**Band gaps of crystals that contain indium**

This table holds calculated values for 10 crystals that contain indium. It gives their band gaps. HSE06+D3(BJ) in VASP was used. All structures had been relaxed with PBE first. That is a different method from the one used here. The calculations do not give the mean atomic mass. The formula does.

| crystal | band gap (eV) | mean atomic mass (u) |
|---|---|---|
| GaInSb2 (P3m1) | 0.0 | 107.02 |
| AlIn2As3 (P3m1) | 0.8 | 80.23 |
| Ga2InAs3 (P6_3mc) | 0.4 | 79.84 |
| InP (rock salt) | 0.0 | 72.90 |
| InP (NiAs type) | 0.0 | 72.90 |
| GaIn2AsP2 (Imm2) | 1.0 | 72.71 |
| Al2Ga2InAs5 (R3m) | 1.0 | 68.28 |
| AlIn3P4 (Amm2) | 1.8 | 61.92 |
| Ga2InP3 (P6_3mc) | 1.7 | 57.86 |
| InCuO2 (R-3m) | 1.6 | 52.59 |

For InP (NiAs type), the mean atomic mass is 72.90 u and the band gap is 0.0 eV. For GaIn2AsP2, they are 72.71 u and 1.0 eV. So the mean atomic mass matches closely, but the band gap clearly differs. The mean atomic mass and the band gap tend to move in opposite directions. A higher mean atomic mass mostly goes with a smaller band gap. Compare AlIn2As3 and InP (rock salt). AlIn2As3 has a higher mean atomic mass, 80.23 u against 72.90 u. Yet its band gap is larger, 0.8 eV against 0.0 eV. Compare also AlIn3P4 with InCuO2. AlIn3P4 has the higher mean atomic mass of the two (61.92 u and 52.59 u). Even so, the band gap of AlIn3P4 is larger: 1.8 eV, against 1.6 eV for InCuO2.